Maximum atomic spin moment, degree of spin polarisation near the Fermi level and density of states near the Fermi level of crystals that contain nickel

For 9 crystals that contain nickel I computed the maximum atomic spin moment, degree of spin polarisation near the Fermi level and density of states near the Fermi level with r2SCAN in Quantum ESPRESSO, and the results are collected in the table below. These calculations start from structures that had already been relaxed with PBEsol. The mean atomic mass given in the table is derived from the formula alone.

```
crystal            max. spin moment of an atom (μB)  degree of spin polarisation (%)  mean atomic mass (u)  DOS within 0.2 eV of the Fermi level (states/eV per atom)
FeNiB2 (Amm2)                                 1.720                              4.0                    34                                                        0.3
Mn3NiN (P4/mmm)                               3.311                             37.4                    48                                                        0.7
MnFeNi6 (P4/mmm)                              3.677                             45.1                    58                                                        0.5
Fe6NiPt (P4/mmm)                              3.126                             57.3                    74                                                        0.6
Fe3NiPt (P4mm)                                3.294                             60.4                    84                                                        0.6
NiPt (R-3m)                                   0.894                             63.9                   127                                                        0.9
FeNi2 (CdI2 type)                             2.994                             65.2                    58                                                        0.8
CoNiCu (Cm)                                   2.028                             67.8                    60                                                        0.9
MnNi6Pt (P4/mmm)                              3.695                             70.7                    75                                                        1.1
```

There is no obvious connection between the maximum atomic spin moment and the degree of spin polarisation near the Fermi level across these crystals. MnNi6Pt has the largest maximum atomic spin moment in the table at 3.695 μB, while NiPt has the smallest at 0.894 μB.